## Worked example with crystals that contain tantalum: volume per atom and Fermi velocity

Below you will find 13 crystals that contain tantalum. Their volume per atom and Fermi velocity were calculated with LDA, and Quantum ESPRESSO 7.5 was the program used. Keep in mind that the mean atomic mass needs no calculation of this kind, since the formula already fixes it.

```
crystal    structure  volume per atom (Å³)  mean atomic mass (u)  mean Fermi velocity (×10⁵ m/s)
Ta3Nb         P4/mmm                  17.2                   159                             5.3
TaMo2           Fmmm                  15.7                   124                             8.1
TaNi          P4/nmm                  13.7                   120                             4.4
TaAlCoIr        P4mm                  13.2                   115                             4.7
TiTaRu2      Heusler                  14.5                   108                             3.6
TaAl          P4/mmm                  16.0                   104                             5.5
TaC         P6_3/mmc                  12.6                    96                             6.5
TaNbN           P3m1                  13.1                    96                             6.5
TaCo3     Cu3Au type                  11.2                    89                             2.7
ZrTaSi2       P4/mmm                  17.3                    82                             4.4
TaAl2         I4/mmm                  15.9                    78                             5.5
ZrTaN2         P-6m2                  10.8                    75                             4.6
TaVSi2          Pmmm                  13.7                    72                             5.3
```

It is worth checking whether mean atomic mass and Fermi velocity are related. For these crystals, no clear link can be seen. Looking down the column, TaMo2 has the highest Fermi velocity in the table (8.1 ×10⁵ m/s), while TaCo3 has the lowest (2.7 ×10⁵ m/s).